## Distance to the site's neighbours and maximum gap near the Fermi level of point defects in crystals that contain nitrogen

The table covers 9 point defects in crystals that contain nitrogen. Its columns give the distance to the site's neighbours and maximum gap near the Fermi level, computed with LDA in VASP 6.6.1.

| crystal | crystal structure | defect | mean distance to neighbours (Å) | max. gap near the Fermi level (eV) |
|---|---|---|---|---|
| YScAlN3 | P3m1 | Cd-doped, cell of 24 atoms | 2.373 | 0.70 |
| Si2N2O | Cmc2_1 | F-doped, cell of 30 atoms | 1.859 | 3.98 |
| YScGaN3 | P3m1 | Pb-doped, cell of 24 atoms | 2.279 | 0.72 |
| ScInN2 | Pmmn | 12.5% Mg | 2.257 | 1.90 |
| Ga5InN6 | P3m1 | 5.56% C | 1.949 | 1.13 |
| Sc4InN5 | R-3m | 8.33% Ca | 2.340 | 0.48 |
| Si2GeN4 | R3m | In-doped, cell of 28 atoms | 2.098 | 1.57 |
| TiSiN2O | P2_1 | 16.7% Sc | 2.026 | 2.50 |
| Sc3In2N5 | Immm | Sn-doped, cell of 30 atoms | 2.222 | 1.20 |

The largest distance to the site's neighbours belongs to Cd-doped YScAlN3, with 2.373 Å. The smallest distance to the site's neighbours belongs to F-doped Si2N2O, with 1.859 Å. On the whole, a crystal with a larger maximum gap near the Fermi level has a smaller distance to the site's neighbours. This is a tendency, not a law. ScInN2 with 12.5% Mg is an exception. Its maximum gap near the Fermi level is larger than that of Ga5InN6 with 5.56% C (1.90 eV against 1.13 eV). Yet its distance to the site's neighbours is larger: 2.257 Å against 1.949 Å.